Computed degree of spin polarisation near the Fermi level and maximum atomic spin moment for crystals that contain cobalt

Calculation setup: r2SCAN, code Quantum ESPRESSO. The table gives degree of spin polarisation near the Fermi level and maximum atomic spin moment for 14 crystals that contain cobalt. Before these calculations, all crystal structures were relaxed with PBE. Note on the mass column: it is determined by the formula and involves no calculation.

| crystal | degree of spin polarisation (%) | max. spin moment of an atom (μB) | mean atomic mass (u) |
|---|---|---|---|
| K2CoAgF6 (Fm-3m) | 69.36 | 3.013 | 35.90 |
| Mn3CoSi4 (R3) | 42.19 | 2.339 | 42.01 |
| FeCo3Ni3Pt (P4mm) | 67.67 | 3.226 | 75.48 |
| MnFe2CoB2 (Cm) | 52.09 | 2.816 | 41.20 |
| TaCo2 (cubic Laves) | 15.73 | 1.677 | 99.61 |
| CoF3 (R-3c) | 100.00 | 3.143 | 28.98 |
| CoRu (R-3m) | 5.08 | 2.091 | 80.00 |
| Fe6CoPt (P4/mmm) | 33.43 | 3.146 | 73.64 |
| La2Co3 (Cmce) | 28.41 | 1.578 | 90.92 |
| CoNiPtRu (Pmmm) | 22.49 | 2.249 | 103.44 |
| Co3Ir (Pmm2) | 43.28 | 2.070 | 92.25 |
| FeCoNiPt (Pmmm) | 46.40 | 3.359 | 92.14 |
| CoRu (P-3m1) | 19.99 | 1.974 | 80.00 |
| MnCoPd (P3m1) | 66.43 | 3.897 | 73.43 |

Maximum atomic spin moment tends to follow degree of spin polarisation near the Fermi level: the entries with a higher degree of spin polarisation near the Fermi level mostly show a larger maximum atomic spin moment. The tendency breaks for K2CoAgF6 and FeCoNiPt. Although the degree of spin polarisation near the Fermi level of K2CoAgF6 (69.36 %) is higher than that of FeCoNiPt (46.40 %), the maximum atomic spin moment of K2CoAgF6 (3.013 μB) is smaller than that of FeCoNiPt (3.359 μB). Mean degree of spin polarisation near the Fermi level: 15.85 % for the 3 crystals that contain ruthenium, 51.36 % for the remaining ones.